## Net spin moments per atom calculated for crystals that contain boron

For 6 crystals that contain boron we have calculated the net spin moments per atom with PBEsol, using VASP 6.6.1, and the results are collected in the following table. One column stands apart: the mean atomic mass is fixed by the formula and is not a result of the calculations.

| crystal | net moment per atom (μB) | mean atomic mass (u) |
|---|---|---|
| MnMoB4 (Pmmm) | 0.000 | 32.4 |
| CrNiB8 (C2/m) | 0.003 | 19.7 |
| MnCo3B4 (Pm) | 0.221 | 34.4 |
| Mn3FeCo4B4 (Amm2) | 0.757 | 41.6 |
| Fe5B2P (I4/mcm) | 0.956 | 41.5 |
| MnFe4B2P (I4/mcm) | 0.986 | 41.4 |

Of all the crystals in the table, MnFe4B2P has the largest net spin moment per atom, 0.986 μB, and MnMoB4 the smallest, 0.000 μB. Crystals with a larger net spin moment per atom tend to have a higher mean atomic mass as well, though the rule is not without exceptions. Exceptions exist, and MnFe4B2P and Mn3FeCo4B4 provide one. Although MnFe4B2P has the larger net spin moment per atom of the two, 0.986 μB against 0.757 μB, its mean atomic mass of 41.4 u is lower than that of Mn3FeCo4B4, 41.6 u. It is useful to split the table. The 3 crystals that contain iron average 0.900 μB in net spin moment per atom, while the others average 0.075 μB.